Using Quantum ESPRESSO and PBE, we calculated the density of states near the Fermi level and surface energy for 10 films with (110) faces, and the table shows the results.

```
crystal         crystal structure    film  DOS within 0.2 eV of the Fermi level (states/eV per atom)  surface energy (J/m²)
WMo(110)                CsCl type  17.9 Å                                                      0.641                   3.04
Ni4Mo(110)                   I4/m   8.1 Å                                                      1.305                   2.49
Fe(110)                       bcc   6.0 Å                                                      1.029                   2.44
CdCo2Si(110)               P4/mmm   3.9 Å                                                      1.956                   1.65
CoGe(110)                    C2/m  10.7 Å                                                      0.801                   1.50
Al3NiCuIr(110)               P4mm   6.3 Å                                                      0.553                   1.47
Cd2Ni3Sn2(110)               C2/m   7.7 Å                                                      0.630                   1.01
Ni3Sn4(110)                  C2/m   3.9 Å                                                      0.782                   1.00
Pd2BC2(110)                I4/mmm   8.2 Å                                                      0.411                   0.85
Au(110)                       bcc  11.7 Å                                                      0.314                   0.78
```

A higher density of states near the Fermi level mostly comes with a higher surface energy. The trend does not hold for CdCo2Si(110) and WMo(110). With 1.956 states/eV per atom against 0.641 states/eV per atom, CdCo2Si(110) is the one whose density of states near the Fermi level is higher, but its surface energy is lower (1.65 J/m² against 3.04 J/m²). No crystal in the table exceeds the density of states near the Fermi level of CdCo2Si(110), at 1.956 states/eV per atom, and none falls below that of Au(110), at 0.314 states/eV per atom.